For 9 point defects in crystals that contain phosphorus, the distance to the site's neighbours and change in volume per atom are given in the following table. The values were obtained from calculations with PBE+D3(BJ) in CP2K.

```
crystal      crystal structure                                           defect  mean distance to neighbours (Å)  change in volume (%)
In4AsP3                   Amm2                       Sn-doped, cell of 32 atoms                           2.7518                   1.4
GaP                zinc blende                                         12.5% Ge                           2.4076                   1.2
Al4PN3                    P3m1                                          16.7% C                           1.9366                   0.9
Ga2In3As2P3                 Cm                       Ge-doped, cell of 30 atoms                           2.5459                   0.8
AlIn7As6P2                  Pm                                         16.7% Ge                           2.6550                   0.2
Al2SbP                   P-4m2                       Sn-doped, cell of 32 atoms                           2.6132                   0.1
AlP                zinc blende                       Zn-doped, cell of 32 atoms                           2.3624                  -0.1
In4As3P                  P-4m2                       Cd-doped, cell of 32 atoms                           2.6059                  -0.3
Ca2P                      R-3m  14.3% O, −1% biaxial strain in the (0001) plane                           2.5573                  -2.9
```

The smallest distance to the site's neighbours in this set, 1.9366 Å, belongs to Al4PN3 with 16.7% C, and the largest distance to the site's neighbours, 2.7518 Å, belongs to Sn-doped In4AsP3. No clear relation between change in volume per atom and distance to the site's neighbours can be seen in this table.